For this part of the work we calculated the effective hole mass, formation energy, band gap and density of 14 crystals of space group R3m that contain tellurium, using r2SCAN as implemented in VASP, and the results are collected in the table below.

| crystal | hole mass (mₑ) | formation energy (eV/atom) | band gap (eV) | density (g/cm³) |
|---|---|---|---|---|
| Zn3Be2TeS4 | 0.4 | −0.88 | 1.9 | 4.1 |
| BeHg2PbTe4 | 0.2 | −0.19 | 0.3 | 6.8 |
| Zn5Te4Se | 0.2 | −0.61 | 1.2 | 5.6 |
| MgPbTeSe | 0.3 | −0.86 | 0.8 | 6.6 |
| CdSnTe2 | 0.4 | −0.26 | 0.8 | 5.0 |
| Mg5Te4S | 0.5 | −1.13 | 2.5 | 3.5 |
| Mg4CdTe5 | 0.4 | −0.96 | 2.2 | 4.1 |
| Zn5Te3Se2 | 0.3 | −0.65 | 1.0 | 5.5 |
| LiAlTe2 | 0.6 | −0.75 | 0.8 | 4.0 |
| Ag6SbPTe6 | 0.3 | −0.04 | 0.6 | 6.5 |
| ZnAlSbTe | 0.2 | −0.40 | 1.6 | 4.9 |
| ZnInPTe | 0.2 | −0.46 | 0.9 | 5.2 |
| ZnCd2Hg2Te5 | 0.1 | −0.40 | 0.4 | 6.5 |
| Zn2Cd3Te5 | 0.2 | −0.54 | 1.2 | 5.6 |

The band gap ranges from 0.3 eV for BeHg2PbTe4 up to 2.5 eV for Mg5Te4S. As the formation energy becomes higher, the band gap generally becomes smaller, though a few crystals may depart from this pattern. The comparison between ZnAlSbTe and MgPbTeSe runs the other way. Although the formation energy of ZnAlSbTe is higher, at −0.40 eV/atom against −0.86 eV/atom, its band gap is larger, at 1.6 eV against 0.8 eV. Likewise, Zn2Cd3Te5 does not follow the pattern when set beside LiAlTe2. Its formation energy is higher (−0.54 eV/atom compared with −0.75 eV/atom), while its band gap is larger (1.2 eV compared with 0.8 eV). For the rest of the table the mean band gap is 1.0 eV, whereas for the 3 crystals that contain magnesium it is 1.8 eV.